**Calculated values of mean nearest-neighbour distance, formation energy and density of states near the Fermi level for crystals that contain nickel**

The table reports mean nearest-neighbour distance, formation energy and density of states near the Fermi level for 9 crystals that contain nickel. These values were not measured but calculated, with r2SCAN+rVV10 in VASP. Unlike the other quantities, the mean atomic mass was not calculated but derived from the formula. Calculations of this kind do not show whether all of these crystals can be made, and some of them exist only on paper.

```json
[
  {"crystal": "Al4CoNi2Ir (Pmmm)", "mean nearest-neighbour distance (Å)": 2.4769, "mean atomic mass (u)": 59.6, "formation energy (eV/atom)": -0.73, "DOS within 0.2 eV of the Fermi level (states/eV per atom)": 0.44},
  {"crystal": "NiO2 (I4_1/amd)", "mean nearest-neighbour distance (Å)": 1.8286, "mean atomic mass (u)": 30.2, "formation energy (eV/atom)": -0.70, "DOS within 0.2 eV of the Fermi level (states/eV per atom)": 0.57},
  {"crystal": "CoNiRuSi6 (P3m1)", "mean nearest-neighbour distance (Å)": 2.3106, "mean atomic mass (u)": 43.0, "formation energy (eV/atom)": -0.37, "DOS within 0.2 eV of the Fermi level (states/eV per atom)": 0.31},
  {"crystal": "NiSe2 (CdI2 type)", "mean nearest-neighbour distance (Å)": 2.3836, "mean atomic mass (u)": 72.2, "formation energy (eV/atom)": -0.34, "DOS within 0.2 eV of the Fermi level (states/eV per atom)": 0.45},
  {"crystal": "NiPdRuSi6 (P3m1)", "mean nearest-neighbour distance (Å)": 2.3785, "mean atomic mass (u)": 48.3, "formation energy (eV/atom)": -0.28, "DOS within 0.2 eV of the Fermi level (states/eV per atom)": 0.23},
  {"crystal": "Co2NiPtGe4 (Pm)", "mean nearest-neighbour distance (Å)": 2.3599, "mean atomic mass (u)": 82.8, "formation energy (eV/atom)": -0.26, "DOS within 0.2 eV of the Fermi level (states/eV per atom)": 0.26},
  {"crystal": "FeNi2Pt (Pmmm)", "mean nearest-neighbour distance (Å)": 2.5090, "mean atomic mass (u)": 92.1, "formation energy (eV/atom)": -0.14, "DOS within 0.2 eV of the Fermi level (states/eV per atom)": 0.72},
  {"crystal": "NiMo (WC type)", "mean nearest-neighbour distance (Å)": 2.6304, "mean atomic mass (u)": 77.3, "formation energy (eV/atom)": 0.21, "DOS within 0.2 eV of the Fermi level (states/eV per atom)": 0.91},
  {"crystal": "NiW2 (fluorite)", "mean nearest-neighbour distance (Å)": 2.4805, "mean atomic mass (u)": 142.1, "formation energy (eV/atom)": 0.87, "DOS within 0.2 eV of the Fermi level (states/eV per atom)": 1.19}
]
```

The highest formation energy in the table is found for NiW2 (0.87 eV/atom), and the lowest formation energy for Al4CoNi2Ir (−0.73 eV/atom). Crystals with a higher mean atomic mass tend to have a higher formation energy as well. Counter to the trend, Al4CoNi2Ir shows a formation energy of −0.73 eV/atom, which is lower than the −0.37 eV/atom found for CoNiRuSi6, even though Al4CoNi2Ir has the higher mean atomic mass (59.6 u against 43.0 u).